## Calculated Debye temperature and shear modulus of crystals of three elements

The table lists the Debye temperature and shear modulus of 9 crystals of three elements, calculated with optB86b-vdW in VASP 6.6.1. The formula alone fixes the mean atomic mass, so it is not a result of the calculations.

```
crystal,structure,elastic Debye temperature (K),shear modulus (GPa),mean atomic mass (u)
ZrRu3C,Pm-3m,563.9,165,81
Pb2SeS,R-3m,216.1,31,131
MoSiGe,P3_212,553.0,126,66
Sc3AlN4,P-43m,536.3,49,27
MgZnO2,P3m1,468.1,43,30
Al2RhOs,Heusler,477.5,126,87
Ru3GaC,Pm-3m,506.7,127,77
In4PN3,P-43m,325.9,40,67
ScAl3N4,P-43m,732.4,81,23
```

In most cases, the crystals with the higher Debye temperature also have the higher shear modulus. Exceptions exist. For ScAl3N4, the Debye temperature is 732.4 K and the shear modulus 81 GPa, for Ru3GaC they are 506.7 K and 127 GPa, so the Debye temperature of ScAl3N4 is higher while its shear modulus is lower. The tendency also fails for Sc3AlN4 and Al2RhOs: with 536.3 K against 477.5 K, Sc3AlN4 has a higher Debye temperature, while its shear modulus of 49 GPa is lower than Al2RhOs's 126 GPa. The shear modulus is highest for ZrRu3C and lowest for Pb2SeS, at 165 GPa and 31 GPa. For the 3 crystals that contain nitrogen, the mean shear modulus is 57 GPa. For the rest it is 103 GPa.